The table lists the maximum zone-centre phonon frequency without LO shift and mean nearest-neighbour distance of 12 crystals of space group P4/mmm, calculated with PBE in VASP 6.6.1.

| crystal | max. phonon at Γ, no LO shift (cm⁻¹) | mean nearest-neighbour distance (Å) |
|---|---|---|
| NbAlSn2O6 | 694.6 | 2.08 |
| ZrMoN2 | 489.7 | 2.23 |
| SrHf2PbO6 | 756.7 | 2.24 |
| YScN2 | 512.2 | 2.36 |
| CoMoSi2 | 332.8 | 2.50 |
| Zn2NiHg | 197.5 | 2.62 |
| TaCo2Ag | 252.2 | 2.63 |
| AlCu | 245.1 | 2.63 |
| Zn2PdPt | 188.5 | 2.67 |
| CsHg4As3 | 118.6 | 2.95 |
| In3Cu | 120.1 | 2.96 |
| Li3La | 292.9 | 3.16 |

On the whole, the maximum zone-centre phonon frequency without LO shift and the mean nearest-neighbour distance move in opposite directions, with a higher maximum zone-centre phonon frequency without LO shift mostly matching a smaller mean nearest-neighbour distance. A departure from this pattern appears for Li3La and Zn2NiHg. The maximum zone-centre phonon frequency without LO shift is higher for Li3La (292.9 cm⁻¹) than for Zn2NiHg (197.5 cm⁻¹), yet the mean nearest-neighbour distance is larger for Li3La (3.16 Å) than for Zn2NiHg (2.62 Å).